# Point defects in crystals that contain tellurium: maximum atomic spin moment and gap between filled and empty levels

We run PBE0 calculations in VASP on 14 point defects in crystals that contain tellurium and collect their maximum atomic spin moment and gap between filled and empty levels in the table below. We take the crystal structures as relaxed beforehand with PBE, and compute everything here on top of them.

```
crystal     crystal structure                                      defect  max. spin moment of an atom (μB)  gap between filled and empty levels (eV)
Mn2Cd3Te5                 R3m                  Bi-doped, cell of 30 atoms                              4.53                                     0.000
MnZn2Te3                 Imm2                  Bi-doped, cell of 36 atoms                              4.45                                     1.126
Hg2TeSe                  P3m1                  Mn-doped, cell of 36 atoms                              4.37                                     1.128
RbFeTe2                  C2/c                Rb vacancy, cell of 31 atoms                              3.52                                     0.578
AlGaAg2Te4                I-4                  Co-doped, cell of 32 atoms                              2.26                                     0.548
MgTe                 wurtzite                Mg vacancy, cell of 35 atoms                              0.30                                     0.855
HgCdTe2                   R3m                Cd vacancy, cell of 27 atoms                              0.25                                     0.337
Y2MgTe4                 P-6m2          Y-on-Mg antisite, cell of 28 atoms                              0.21                                     0.921
BeCdTeSe                 P3m1                  Sb-doped, cell of 36 atoms                              0.16                                     0.856
Mg4Te2SeS                  Pm                   P-doped, cell of 32 atoms                              0.15                                     0.000
ZnCdTe2                  P3m1                                    5.56% As                              0.14                                     0.755
CdTe                 wurtzite                  In-doped, cell of 36 atoms                              0.12                                     0.000
GeSnTeS                   R3m                  Al-doped, cell of 28 atoms                              0.12                                     1.143
Cd4TeSe2S                  Pm  Cd vacancy (site 3 of 4), cell of 31 atoms                              0.00                                     0.792
```

Of all these crystals, the Cd vacancy in Cd4TeSe2S shows the smallest maximum atomic spin moment at 0.00 μB, while Bi-doped Mn2Cd3Te5 reaches 4.53 μB, the largest maximum atomic spin moment here. Maximum atomic spin moment goes up and down with no clear relation to gap between filled and empty levels in these crystals. We get a mean maximum atomic spin moment of 0.09 μB for the 3 crystals that contain sulfur and 1.85 μB for all the others.